Calculated change in volume per atom and distance to the site's neighbours of point defects in crystals that contain germanium

This table gathers calculated values of the change in volume per atom and distance to the site's neighbours for 12 point defects in crystals that contain germanium. All of them come from PBE calculations run in CP2K 2026.2.

```
crystal    crystal structure                                                             defect  change in volume (%)  mean distance to neighbours (Å)
Zr2Ge2PCl               P4mm                                         Sn-doped, cell of 24 atoms                   2.0                            2.837
Ge3TeSeS                  Cm                                         Sb-doped, cell of 24 atoms                   0.4                            2.779
SiGeSn2                 P3m1                                                           6.25% In                  −0.4                            2.756
Si3GeSn4                  Pm                                                           6.25% Sb                   0.5                            2.750
CoGe                   P2_13                                                             25% Cu                   4.1                            2.700
SiGe2Sn                 P3m1                                                            16.7% P                  −0.7                            2.524
Si3GeSn2                P3m1                                                              25% P                  −6.2                            2.395
GeC              zinc blende                                         As-doped, cell of 32 atoms                   4.4                            2.337
GeO2                P4_2/mnm                                         Bi-doped, cell of 24 atoms                   8.1                            2.163
HfGeO4                  Cmmm                     25% F, −0.8% biaxial strain in the (010) plane                   0.3                            2.086
SiGeO4                  Cmmm  Al-doped, +1% biaxial strain in the (001) plane, cell of 24 atoms                   1.1                            1.893
Ge3N4                 P6_3/m                                         Al-doped, cell of 28 atoms                   0.1                            1.863
```

In this table, change in volume per atom and distance to the site's neighbours show no clear relation to each other.